We look at 15 crystals that contain oxygen in this table. The density and volume per atom were calculated with CHGNet 0.3.0, using the chgnet package. The mean atomic mass is listed for comparison. It is worked out from the formula alone.

| crystal | mean atomic mass (u) | density (g/cm³) | volume per atom (Å³) |
|---|---|---|---|
| FeAl2O4 (spinel) | 24.83 | 4.11 | 10.022 |
| MgFe2O4 (spinel) | 28.57 | 4.25 | 11.150 |
| MgAl2SnO6 (R32) | 29.30 | 4.92 | 9.882 |
| ZnCdNi4O8 (I-4m2) | 38.61 | 5.83 | 10.997 |
| FeSbO4 (I4_1md) | 40.27 | 5.80 | 11.523 |
| ZrHfTi2O8 (C222) | 41.12 | 5.20 | 13.127 |
| CdTiO3 (Imma) | 41.65 | 6.03 | 11.475 |
| ZnTeO4 (P2/c) | 42.83 | 6.12 | 11.626 |
| YTaGe2O8 (I-4m2) | 45.26 | 6.11 | 12.301 |
| MgCd2O3 (Cmc2_1) | 49.52 | 5.67 | 14.515 |
| Hf2GeO6 (C222) | 58.40 | 4.42 | 21.926 |
| Ba2HfTiO6 (P4/mmm) | 59.70 | 7.07 | 14.019 |
| HfSnO4 (P-4m2) | 60.20 | 8.60 | 11.623 |
| CsGaRe2O6 (P4/mmm) | 67.10 | 8.29 | 13.441 |
| CaBi2O4 (Imma) | 74.58 | 7.15 | 17.313 |

Crystals with a higher density tend to have a higher mean atomic mass as well. Compare ZnCdNi4O8 with Hf2GeO6. The density is 5.83 g/cm³ for ZnCdNi4O8 and 4.42 g/cm³ for Hf2GeO6. By the tendency, you would expect the opposite of what we find: the mean atomic mass of ZnCdNi4O8 is lower, 38.61 u against 58.40 u. The crystal Hf2GeO6 has heavier atoms than ZnCdNi4O8, yet a lower density. The reason is space. Each atom in Hf2GeO6 has a volume of 21.926 Å³, while in ZnCdNi4O8 it is 10.997 Å³. Of all crystals here, HfSnO4 has the highest density: 8.60 g/cm³. FeAl2O4 has the lowest density: 4.11 g/cm³. The 3 crystals that contain iron have a mean density of 4.72 g/cm³. For the others the mean is 6.28 g/cm³.